**Films with (110) faces: density of states near the Fermi level and work function**

The table below gathers 12 films with (110) faces and gives their density of states near the Fermi level and work function, all calculated with PBEsol in VASP 6.6.1. These calculations started from structures already relaxed with PBE.

| crystal | crystal structure | film | DOS within 0.2 eV of the Fermi level (states/eV per atom) | work function (eV) |
|---|---|---|---|---|
| ZrN(110) | rock salt | 9.8 Å | 0.4 | 2.772 |
| TiC(110) | rock salt | 6.1 Å | 0.2 | 3.723 |
| MgIn(110) | P4/mmm | 11.6 Å | 0.5 | 3.978 |
| ZrTiSi4(110) | F222 | 6.4 Å | 0.5 | 4.040 |
| ScZnAlPd(110) | F-43m | 6.8 Å | 0.6 | 4.058 |
| Sn(110) | I4/mmm | 10.0 Å | 0.5 | 4.178 |
| Li2AgSn(110) | F-43m | 9.3 Å | 0.4 | 4.199 |
| ScP(110) | rock salt | 11.3 Å | 0.2 | 4.228 |
| VAl(110) | P4/mmm | 11.3 Å | 0.7 | 4.339 |
| TiAlAgRu(110) | F-43m | 4.4 Å | 0.9 | 4.369 |
| Pd(110) | fcc | 4.2 Å | 2.7 | 4.727 |
| Al2Fe3Ru3(110) | – | 8 Å, Ru at the surface | 1.1 | 4.818 |

In most cases, the crystals with the larger work function are also the ones with the higher density of states near the Fermi level. ScP(110) and MgIn(110) go against the tendency: ScP(110) has the larger work function of the two (4.228 eV against 3.978 eV), while its density of states near the Fermi level is lower (0.2 states/eV per atom against 0.5 states/eV per atom). Also at odds with the trend are Li2AgSn(110) and ZrTiSi4(110). The work function of Li2AgSn(110) is larger (4.199 eV against 4.040 eV for ZrTiSi4(110)), and yet ZrTiSi4(110) shows a density of states near the Fermi level of 0.5 states/eV per atom while that of Li2AgSn(110) is 0.4 states/eV per atom, so it is Li2AgSn(110) whose density of states near the Fermi level is lower. Of all the crystals listed, Al2Fe3Ru3(110) has the largest work function, namely 4.818 eV, and ZrN(110) the smallest, namely 2.772 eV.